**Maximum shift of a host atom, defect formation energy and outward shift of the neighbours of point defects in crystals that contain selenium**

The maximum shift of a host atom, defect formation energy and outward shift of the neighbours of 13 point defects in crystals that contain selenium are collected here. Each value is the result of a calculation with MACE-MPA-0 in MACE.

```json
[
  {"crystal": "Ga5CuSe8", "crystal structure": "P-42m", "defect": "Se vacancy (next to 3 Ga), cell of 27 atoms", "max. shift of a host atom (Å)": 0.79, "defect formation energy (eV)": 2.547, "mean outward shift of neighbours (Å)": -0.51},
  {"crystal": "Cd4TeSe3", "crystal structure": "P3m1", "defect": "Te vacancy, cell of 31 atoms", "max. shift of a host atom (Å)": 0.70, "defect formation energy (eV)": 2.283, "mean outward shift of neighbours (Å)": -0.33},
  {"crystal": "Sc2Te2Se", "crystal structure": "P-6m2", "defect": "Sc vacancy (3-fold site), cell of 34 atoms", "max. shift of a host atom (Å)": 0.31, "defect formation energy (eV)": 2.374, "mean outward shift of neighbours (Å)": -0.20},
  {"crystal": "InCuSe2", "crystal structure": "P-4m2", "defect": "In vacancy, cell of 31 atoms", "max. shift of a host atom (Å)": 0.19, "defect formation energy (eV)": 2.132, "mean outward shift of neighbours (Å)": -0.19},
  {"crystal": "ZnHgSiSe4", "crystal structure": "I-4", "defect": "Si-on-Se antisite, cell of 35 atoms", "max. shift of a host atom (Å)": 0.83, "defect formation energy (eV)": 2.284, "mean outward shift of neighbours (Å)": -0.10},
  {"crystal": "WTeSe", "crystal structure": "–", "defect": "W vacancy, sheet, cell of 35 atoms", "max. shift of a host atom (Å)": 0.21, "defect formation energy (eV)": 1.332, "mean outward shift of neighbours (Å)": -0.08},
  {"crystal": "TiSe", "crystal structure": "Pnma", "defect": "Ti vacancy, cell of 31 atoms", "max. shift of a host atom (Å)": 0.16, "defect formation energy (eV)": 0.703, "mean outward shift of neighbours (Å)": 0.00},
  {"crystal": "CdHgSeS", "crystal structure": "Pmm2", "defect": "Se-on-Hg antisite, cell of 32 atoms", "max. shift of a host atom (Å)": 0.28, "defect formation energy (eV)": 1.488, "mean outward shift of neighbours (Å)": 0.01},
  {"crystal": "CdSn4Se5", "crystal structure": "I4/m", "defect": "Cd-on-Se antisite (next to 2 Cd and 4 Sn), cell of 30 atoms", "max. shift of a host atom (Å)": 0.13, "defect formation energy (eV)": 1.439, "mean outward shift of neighbours (Å)": 0.04},
  {"crystal": "Cd2Hg2Te3Se", "crystal structure": "R3m", "defect": "Te-on-Hg antisite (next to 3 Se and 1 Te), cell of 32 atoms", "max. shift of a host atom (Å)": 0.16, "defect formation energy (eV)": 1.099, "mean outward shift of neighbours (Å)": 0.05},
  {"crystal": "Mo3Se2S4", "crystal structure": "–", "defect": "S vacancy (site 2 of 4), sheet, cell of 26 atoms", "max. shift of a host atom (Å)": 0.06, "defect formation energy (eV)": 2.498, "mean outward shift of neighbours (Å)": 0.05},
  {"crystal": "Sc4Te3Se3", "crystal structure": "–", "defect": "Se vacancy (6-fold site), sheet, cell of 19 atoms", "max. shift of a host atom (Å)": 0.11, "defect formation energy (eV)": 3.815, "mean outward shift of neighbours (Å)": 0.08},
  {"crystal": "LaCuSeO", "crystal structure": "P4/nmm", "defect": "La vacancy, cell of 31 atoms", "max. shift of a host atom (Å)": 0.25, "defect formation energy (eV)": 7.810, "mean outward shift of neighbours (Å)": 0.25}
]
```

Crystals with a larger maximum shift of a host atom tend to have a smaller outward shift of the neighbours. Not every crystal fits. The La vacancy in LaCuSeO has the larger maximum shift of a host atom (0.25 Å, against 0.13 Å for the Cd-on-Se antisite in CdSn4Se5) but the larger outward shift of the neighbours (0.25 Å, against 0.04 Å).

These energies are for neutral defects. The pure elements serve as the source and sink of atoms.